The table below lists the defect formation energy and density of states near the Fermi level I have calculated so far for 7 point defects in crystals that contain aluminium, using r2SCAN+D3(BJ)-ATM in the unnamed code.

| crystal | crystal structure | defect | defect formation energy (eV) | DOS within 0.4 eV of the Fermi level (states/eV per atom) |
|---|---|---|---|---|
| AlCu3 | Fm-3m | Al-on-Cu antisite (next to 8 Cu), cell of 32 atoms | −0.6 | 0.259 |
| ZrAl3 | I4/mmm | Al vacancy (site 3 of 3), cell of 39 atoms | 2.0 | 0.279 |
| AlAg | R-3m | Ag vacancy, cell of 31 atoms | 0.7 | 0.307 |
| TiTaAlC | P6_3mc | Ta-on-Ti antisite, cell of 32 atoms | 0.5 | 0.314 |
| Al8Mo3 | C2/m | Al vacancy (site 1 of 4), cell of 32 atoms | 2.7 | 0.324 |
| ThAl2Au2 | P4/nmm | Au-on-Th antisite, cell of 30 atoms | 4.1 | 0.401 |
| La2Al2I | P6_3/mmc | I vacancy, cell of 39 atoms | 4.5 | 0.480 |

- Broadly, a crystal with a higher defect formation energy also has a higher density of states near the Fermi level in these results.
- The trend does not hold for the Al vacancy in ZrAl3 and the Ta-on-Ti antisite in TiTaAlC. Although the defect formation energy of the Al vacancy in ZrAl3 is higher (2.0 eV compared with 0.5 eV), its density of states near the Fermi level of 0.279 states/eV per atom is lower than the 0.314 states/eV per atom of the Ta-on-Ti antisite in TiTaAlC.
- Among these results, the Al-on-Cu antisite in AlCu3 has the lowest defect formation energy (−0.6 eV) and the I vacancy in La2Al2I the highest defect formation energy (4.5 eV).

Each defect here is neutral, and its energy assumes that atoms are exchanged with the pure elements.